**Calculated values of volume per atom, band gap and lattice parameter b for crystals of space group Cmcm that contain oxygen**

The following table contains calculated volume per atom, band gap and lattice parameter b for 15 crystals of space group Cmcm that contain oxygen. The calculations were done with PBE+D3(BJ) in VASP.

| crystal | volume per atom (Å³) | band gap (eV) | b (Å) |
|---|---|---|---|
| SnPbO3 | 14.213 | 1.8 | 11.09 |
| SiPbO3 | 11.193 | 0.7 | 11.09 |
| PbGeO3 | 12.401 | 1.6 | 11.03 |
| AuO2 | 13.917 | 0.0 | 10.73 |
| LiHO | 7.350 | 3.8 | 10.32 |
| AgO2 | 11.967 | 0.0 | 10.28 |
| Sb2O5 | 13.999 | 0.5 | 10.15 |
| Ta2O5 | 14.191 | 3.1 | 10.08 |
| CuO2 | 9.398 | 0.0 | 9.99 |
| Nb2O5 | 14.089 | 2.7 | 9.94 |
| V2O5 | 14.369 | 2.1 | 9.87 |
| MgGe2O5 | 10.964 | 2.2 | 9.78 |
| NaNbSe2O7 | 13.931 | 2.5 | 7.65 |
| NbCuSe2O7 | 13.456 | 0.3 | 7.55 |
| LiNbSe2O7 | 13.427 | 2.5 | 7.46 |

In this table I see no clear relation between the lattice parameter b and the band gap.